We report here the minimum optical phonon frequency, lattice parameter c and maximum zone-centre phonon frequency without LO shift of 11 crystals of the NiAs type, as calculated at the PET-OMat-S level in UPET.

```
crystal  min. optical phonon at Γ (cm⁻¹)  c (Å)  max. phonon at Γ, no LO shift (cm⁻¹)
PbTe                                 -29   7.99                                104.97
NiAs                                 124   5.09                                271.75
PdBi                                  75   5.80                                155.03
CoRh                                  96   8.36                                248.30
BaS                                   45   7.84                                226.96
NbCu                                 134   4.68                                332.62
ZnCo                                  89   8.34                                266.62
ScTe                                 114   6.81                                213.79
InAs                                  63   6.98                                131.87
MoP                                  164   6.46                                440.06
TiS                                  225   6.55                                365.98
```

At 225 cm⁻¹, the minimum optical phonon frequency of TiS is the highest in the set. The lowest value, -29 cm⁻¹, belongs to PbTe. The minimum optical phonon frequency and the maximum zone-centre phonon frequency without LO shift broadly increase together across the table. PdBi and BaS depart from this pattern: with 75 cm⁻¹ against 45 cm⁻¹, PdBi has the higher minimum optical phonon frequency, yet its maximum zone-centre phonon frequency without LO shift of 155.03 cm⁻¹ is lower than the 226.96 cm⁻¹ found for BaS.

A negative frequency in this table should be read as an imaginary one, and any such mode indicates that the structure is unstable in the form considered.